**Elastic constant C44, maximum zone-centre phonon frequency without LO shift, band gap and Young's modulus of crystals with the cubic perovskite structure**

Here, 17 crystals with the cubic perovskite structure are listed with their elastic constant C44, maximum zone-centre phonon frequency without LO shift, band gap and Young's modulus. Each value was computed with PBEsol in VASP 6.6.1.

| crystal | C44 (GPa) | max. phonon at Γ, no LO shift (cm⁻¹) | band gap (eV) | Young's modulus (GPa) |
|---|---|---|---|---|
| TiSnO3 | 90.0 | 498.6 | 0.98 | 239.48 |
| KMgCl3 | 18.1 | 292.1 | 4.37 | 50.78 |
| NaZnF3 | 23.1 | 476.7 | 3.10 | 83.56 |
| CaCuH3 | 55.0 | 1205.8 | 0.00 | 127.60 |
| RbCdF3 | 16.4 | 418.3 | 3.02 | 65.91 |
| LaAlO3 | 159.8 | 679.9 | 3.43 | 344.74 |
| CaFeH3 | 63.9 | 1458.9 | 0.00 | 177.22 |
| BaPbO3 | 55.7 | 561.1 | 0.00 | 165.92 |
| CsCdCl3 | 13.4 | 233.7 | 1.67 | 42.49 |
| RbZnF3 | 38.4 | 378.0 | 3.64 | 98.73 |
| YTiO3 | 37.5 | 713.4 | 0.00 | 173.30 |
| MgTiO3 | 73.2 | 642.6 | 1.65 | 237.28 |
| SrCuH3 | 56.6 | 1022.1 | 0.00 | 117.47 |
| AgWO3 | 23.8 | 640.4 | 0.00 | 164.27 |
| BaCuF3 | 0.8 | 374.2 | 0.00 | 14.12 |
| NaCdF3 | 8.7 | 461.7 | 2.47 | 50.81 |
| KZnF3 | 32.8 | 422.1 | 3.62 | 95.38 |

The elastic constant C44 ranges from 0.8 GPa for BaCuF3 to 159.8 GPa for LaAlO3. The columns for Young's modulus and elastic constant C44 show a trend. The elastic constant C44 mostly increases as the Young's modulus increases. The trend does not hold for YTiO3 and SrCuH3. YTiO3 has a Young's modulus of 173.30 GPa, while SrCuH3 has 117.47 GPa. However, YTiO3 has an elastic constant C44 of 37.5 GPa, which is lower than the 56.6 GPa of SrCuH3.